Calculated volume per atom and elastic constant C11 for crystals of three elements

For 8 crystals of three elements, the volume per atom and elastic constant C11 were calculated with MACE-MPA-0, using MACE. The results are given in the following table.

```
crystal	structure	volume per atom (Å³)	C11 (GPa)
Hg2BiBr	R-3m	30.75	29.87
CsNa2P	Heusler	27.03	41.12
LaYTe3	P3m1	35.67	55.02
Ag2AuSn	Heusler	19.57	59.28
In6As5N	P3m1	27.23	85.80
Lu4Y2O9	R3	13.08	269.85
PdRuGe	P6_3/mmc	14.25	271.72
LiAlO2	P4/mmm	7.79	372.77
```

As a tendency, the crystals whose elastic constant C11 is higher show a smaller volume per atom. LaYTe3 and Hg2BiBr do not follow the tendency. The elastic constant C11 is 55.02 GPa for LaYTe3 and 29.87 GPa for Hg2BiBr, so higher for LaYTe3, while the volume per atom of LaYTe3 (35.67 Å³) is larger than that of Hg2BiBr (30.75 Å³). Among these crystals the volume per atom is largest for LaYTe3 (35.67 Å³) and smallest for LiAlO2 (7.79 Å³).